Table of change in volume per atom, density of states near the Fermi level and distance to the site's neighbours for tungsten-doped crystals that contain nitrogen

Here we compare 14 tungsten-doped crystals that contain nitrogen. We calculate their change in volume per atom, density of states near the Fermi level and distance to the site's neighbours with PBEsol, using the unnamed code.

```
crystal     crystal structure                     defect  change in volume (%)  DOS within 0.4 eV of the Fermi level (states/eV per atom)  mean distance to neighbours (Å)
TaMoN2                    P-6  W-doped, cell of 36 atoms                   0.1                                                      0.495                            2.109
Ti2AlN               P6_3/mmc  W-doped, cell of 32 atoms                  -0.4                                                      0.428                            2.114
HfMoN2                  P-6m2  W-doped, cell of 36 atoms                   0.0                                                      0.520                            2.129
HfNb3Mo2N6               P3m1  W-doped, cell of 48 atoms                   0.1                                                      0.394                            2.135
Ta2Mo2CN                I-4m2  W-doped, cell of 30 atoms                   0.0                                                      0.450                            2.136
MoN                    P6_3mc  W-doped, cell of 32 atoms                   0.1                                                      0.402                            2.149
Ti3Nb2CN4                  Cm  W-doped, cell of 30 atoms                  -0.5                                                      0.398                            2.156
Nb4N3                  I4/mmm  W-doped, cell of 35 atoms                  -0.4                                                      0.390                            2.160
ZrHfTi2N4                Pmmm  W-doped, cell of 32 atoms                  -1.4                                                      0.388                            2.172
Hf8CN4                   R-3m  W-doped, cell of 52 atoms                  -0.7                                                      0.433                            2.179
TaNb4N5                 P-6m2  W-doped, cell of 40 atoms                  -0.3                                                      0.096                            2.185
HfNbCN                    R3m  W-doped, cell of 28 atoms                  -0.5                                                      0.316                            2.209
Zr3NbC2N2                R-3m  W-doped, cell of 32 atoms                  -0.6                                                      0.305                            2.216
Zr2Hf3N5                 R-3m  W-doped, cell of 30 atoms                  -1.2                                                      0.318                            2.244
```

On the whole, the crystals with the larger distance to the site's neighbours have the smaller change in volume per atom. Compare W-doped MoN and W-doped Ti2AlN. The distance to the site's neighbours of W-doped MoN is larger, 2.149 Å against 2.114 Å, but its change in volume per atom is larger: 0.1 % against -0.4 %. Splitting the table, we find a mean change in volume per atom of -1.1 % among the 3 crystals that contain zirconium and -0.2 % among the remaining ones.